The numbers in this table are calculated, not measured: volume per atom and maximum zone-centre phonon frequency without LO shift for 17 crystals of space group C2/m, from SevenNet-l3i5 runs in SevenNet. The mean atomic mass is not a calculated result. It follows directly from the formula. Calculations of this kind don't show whether all of these crystals can be made, and some exist only on paper.

```
crystal,mean atomic mass (u),volume per atom (Å³),"max. phonon at Γ, no LO shift (cm⁻¹)"
Mg4ZrSiO8,25,11.1,700.38
Sc6AlN7,28,11.1,667.25
Al2FeRuO6,31,12.5,769.49
YSc4AlN6,32,11.6,676.92
Al5In,42,18.5,254.99
Cr3Mo4N7,46,9.5,685.57
Sr2RuSnO6,49,13.3,692.08
Sr2RuBiO6,58,14.7,622.45
Ni2Cu2Ru,69,11.7,243.45
HfRuPb2O6,79,13.4,787.38
Ta2Nb3P5,80,16.3,362.28
TaAsO,91,20.2,624.57
CoPd2Rh,94,14.3,235.57
NiCuPd2Sn4,101,19.4,215.19
Ba2Bi2Se3O2,107,27.5,513.76
W2Mo5,121,16.0,203.50
TlBiSeS,131,29.2,203.36
```

The maximum zone-centre phonon frequency without LO shift runs from 203.36 cm⁻¹ for TlBiSeS up to 787.38 cm⁻¹ for HfRuPb2O6. In most cases the crystal with the higher mean atomic mass has the lower maximum zone-centre phonon frequency without LO shift. Compare HfRuPb2O6 with Sc6AlN7: mean atomic mass is 79 u and 28 u, maximum zone-centre phonon frequency without LO shift is 787.38 cm⁻¹ and 667.25 cm⁻¹. So HfRuPb2O6 has the higher mean atomic mass but the higher maximum zone-centre phonon frequency without LO shift. On average, the maximum zone-centre phonon frequency without LO shift is 672.87 cm⁻¹ for the 7 crystals that contain oxygen and 374.81 cm⁻¹ for the others. The mean atomic mass of HfRuPb2O6 (79 u) is almost that of Ta2Nb3P5 (80 u), while the maximum zone-centre phonon frequency without LO shift is 787.38 cm⁻¹ for HfRuPb2O6 and 362.28 cm⁻¹ for Ta2Nb3P5.